Calculated shear modulus and density of states near the Fermi level of elemental crystals

Given below are shear modulus and density of states near the Fermi level of 13 elemental crystals, as calculated with LDA using Quantum ESPRESSO 7.5.

| crystal | shear modulus (GPa) | DOS within 0.2 eV of the Fermi level (states/eV per atom) |
|---|---|---|
| Ge (diamond) | 50.1 | 0.016 |
| Ag (fcc) | 38.5 | 0.257 |
| Al (P6_3/mmc) | 30.1 | 0.396 |
| Tl (bcc) | 8.1 | 0.433 |
| W (bcc) | 160.4 | 0.475 |
| Pb (fcc) | 12.9 | 0.477 |
| Cr (bcc) | 138.1 | 0.689 |
| Co (hcp) | 134.3 | 0.804 |
| Ru (fcc) | 215.4 | 1.017 |
| Fe (hcp) | 218.3 | 1.137 |
| Rh (fcc) | 183.8 | 1.223 |
| Ta (bcc) | 71.7 | 1.274 |
| Fe (fcc) | 203.3 | 1.542 |

A higher density of states near the Fermi level mostly goes with a higher shear modulus here. Against this trend, the shear modulus of Tl (8.1 GPa) is lower than that of Ge (50.1 GPa), even though the density of states near the Fermi level of Tl (0.433 states/eV per atom) is higher than that of Ge (0.016 states/eV per atom). One more exception concerns Ta and W. The density of states near the Fermi level is higher for Ta (1.274 states/eV per atom) than for W (0.475 states/eV per atom), while the shear modulus of Ta (71.7 GPa) is lower than that of W (160.4 GPa). With almost equal density of states near the Fermi level, 0.475 states/eV per atom for W and 0.477 states/eV per atom for Pb, the two still differ clearly in shear modulus (160.4 GPa and 12.9 GPa). Of all entries, Fe (hcp) has the highest shear modulus (218.3 GPa) and Tl the lowest (8.1 GPa).